**Computed mean nearest-neighbour distance, density and density of states near the Fermi level: crystals that contain platinum**

In the table, 13 crystals that contain platinum are given with their mean nearest-neighbour distance, density and density of states near the Fermi level, which were obtained from AM05 calculations in VASP 6.6.1. The mean atomic mass is not a calculated result but follows from the formula.

```json
[
  {"crystal": "PdPt5", "structure": "P-6m2", "mean nearest-neighbour distance (Å)": 2.72, "density (g/cm³)": 20.1, "DOS within 0.2 eV of the Fermi level (states/eV per atom)": 1.8, "mean atomic mass (u)": 180.30},
  {"crystal": "GaPt7", "structure": "Fm-3m", "mean nearest-neighbour distance (Å)": 2.75, "density (g/cm³)": 20.2, "DOS within 0.2 eV of the Fermi level (states/eV per atom)": 1.1, "mean atomic mass (u)": 179.41},
  {"crystal": "YPt5", "structure": "P6/mmm", "mean nearest-neighbour distance (Å)": 2.71, "density (g/cm³)": 16.7, "DOS within 0.2 eV of the Fermi level (states/eV per atom)": 0.7, "mean atomic mass (u)": 177.38},
  {"crystal": "PtSb", "structure": "NiAs type", "mean nearest-neighbour distance (Å)": 2.74, "density (g/cm³)": 12.9, "DOS within 0.2 eV of the Fermi level (states/eV per atom)": 0.4, "mean atomic mass (u)": 158.42},
  {"crystal": "ScPt3", "structure": "Cu3Au type", "mean nearest-neighbour distance (Å)": 2.79, "density (g/cm³)": 17.0, "DOS within 0.2 eV of the Fermi level (states/eV per atom)": 0.7, "mean atomic mass (u)": 157.55},
  {"crystal": "PtSn", "structure": "NiAs type", "mean nearest-neighbour distance (Å)": 2.73, "density (g/cm³)": 13.1, "DOS within 0.2 eV of the Fermi level (states/eV per atom)": 0.4, "mean atomic mass (u)": 156.90},
  {"crystal": "Pt2SiGe", "structure": "P4/mmm", "mean nearest-neighbour distance (Å)": 2.63, "density (g/cm³)": 13.4, "DOS within 0.2 eV of the Fermi level (states/eV per atom)": 0.5, "mean atomic mass (u)": 122.72},
  {"crystal": "TiNbAl2Pt4", "structure": "P4/mmm", "mean nearest-neighbour distance (Å)": 2.72, "density (g/cm³)": 13.5, "DOS within 0.2 eV of the Fermi level (states/eV per atom)": 0.8, "mean atomic mass (u)": 121.88},
  {"crystal": "MgPtSb", "structure": "half-Heusler", "mean nearest-neighbour distance (Å)": 2.72, "density (g/cm³)": 9.2, "DOS within 0.2 eV of the Fermi level (states/eV per atom)": 0.4, "mean atomic mass (u)": 113.72},
  {"crystal": "PtSi", "structure": "P2_13", "mean nearest-neighbour distance (Å)": 2.44, "density (g/cm³)": 12.7, "DOS within 0.2 eV of the Fermi level (states/eV per atom)": 0.2, "mean atomic mass (u)": 111.58},
  {"crystal": "Cu2Pt", "structure": "Cmcm", "mean nearest-neighbour distance (Å)": 2.58, "density (g/cm³)": 14.1, "DOS within 0.2 eV of the Fermi level (states/eV per atom)": 0.3, "mean atomic mass (u)": 107.39},
  {"crystal": "PdPt3Si3Ge", "structure": "Pm", "mean nearest-neighbour distance (Å)": 2.43, "density (g/cm³)": 11.7, "DOS within 0.2 eV of the Fermi level (states/eV per atom)": 0.2, "mean atomic mass (u)": 106.07},
  {"crystal": "Co2Ni5Pt", "structure": "P4/mmm", "mean nearest-neighbour distance (Å)": 2.46, "density (g/cm³)": 11.4, "DOS within 0.2 eV of the Fermi level (states/eV per atom)": 1.5, "mean atomic mass (u)": 75.80}
]
```

The mean nearest-neighbour distance of ScPt3, 2.79 Å, is the largest value in the table. At the other end, 2.43 Å is obtained for PdPt3Si3Ge. When the crystals are compared by mean atomic mass, those with the higher values are mostly found to have a larger mean nearest-neighbour distance too. This does not hold for every pair. PdPt5 has a higher mean atomic mass than ScPt3 (180.30 u against 157.55 u), but a smaller mean nearest-neighbour distance (2.72 Å against 2.79 Å).